Minimum direct gaps of crystals that contain arsenic: calculated values

Calculations with HSE06 in VASP gave the minimum direct gaps for 15 crystals that contain arsenic, which are tabulated below. The geometries were taken from an earlier relaxation with PBEsol. Values of the mean atomic mass were taken from the formula of each crystal rather than from the calculations.

| crystal | mean atomic mass (u) | minimum direct gap (eV) |
|---|---|---|
| LaAs (zinc blende) | 106.9 | 2.0 |
| In4SbAs3 (I-42m) | 100.7 | 0.3 |
| BaCdAsF (P4/nmm) | 85.9 | 1.7 |
| AlTlAsP (Pmm2) | 84.3 | 0.8 |
| AlIn2As2P (I-4m2) | 72.9 | 1.5 |
| GaIn2AsP2 (Imm2) | 72.7 | 1.3 |
| Al3In5As4P4 (Cm) | 67.4 | 1.5 |
| Al5InAs6 (Cm) | 58.3 | 2.3 |
| Al2InAsP2 (P3m1) | 50.9 | 1.9 |
| Al2Ga2AsP3 (P3m1) | 45.2 | 2.2 |
| Al3As2P (Imm2) | 43.6 | 2.3 |
| BAs (zinc blende) | 42.9 | 4.1 |
| Al5As3P2 (I-4m2) | 42.2 | 2.3 |
| Li2BiAsO6 (R3) | 39.4 | 3.2 |
| CaAs2O6 (P-31m) | 31.8 | 5.7 |

The data showed a general tendency for the minimum direct gap to be smaller where the mean atomic mass was higher. The comparison of LaAs with GaIn2AsP2 ran counter to this: a mean atomic mass of 106.9 u against 72.7 u came with a minimum direct gap of 2.0 eV against 1.3 eV, so the minimum direct gap of LaAs was larger. Of the crystals listed, CaAs2O6 had the largest minimum direct gap (5.7 eV) and In4SbAs3 the smallest (0.3 eV). For the 6 crystals that contain indium, the mean minimum direct gap came to 1.5 eV. For the remaining crystals it came to 2.7 eV.